# Crystals of two elements and their calculated effective hole mass and minimum direct gap

For 12 crystals of two elements, the effective hole mass and minimum direct gap given here were obtained from r2SCAN calculations carried out with Quantum ESPRESSO. The calculations start from structures that had already been relaxed with PBE. The column of mean atomic masses is taken from the formulas and does not come from the calculations.

```
crystal	structure	mean atomic mass (u)	hole mass (mₑ)	minimum direct gap (eV)
MgF2	rutile	20.8	3.09	7.795
TiO2	rutile	26.6	2.81	2.312
RhF3	R-3c	40.0	2.77	1.282
RbBr	rock salt	82.7	1.59	4.664
BaCl2	fluorite	69.4	1.27	6.095
MgH2	rutile	8.8	1.06	5.227
NaS	P6_3/mmc	27.5	1.05	1.550
MgO	rock salt	20.2	0.88	5.287
AuBr	I4_1/amd	138.4	0.74	2.244
CsH	CsCl type	67.0	0.53	3.177
SiC	zinc blende	20.0	0.46	5.055
ZnS	zinc blende	48.7	0.39	2.515
```

Across these entries, the effective hole mass does not follow the minimum direct gap in any recognizable way.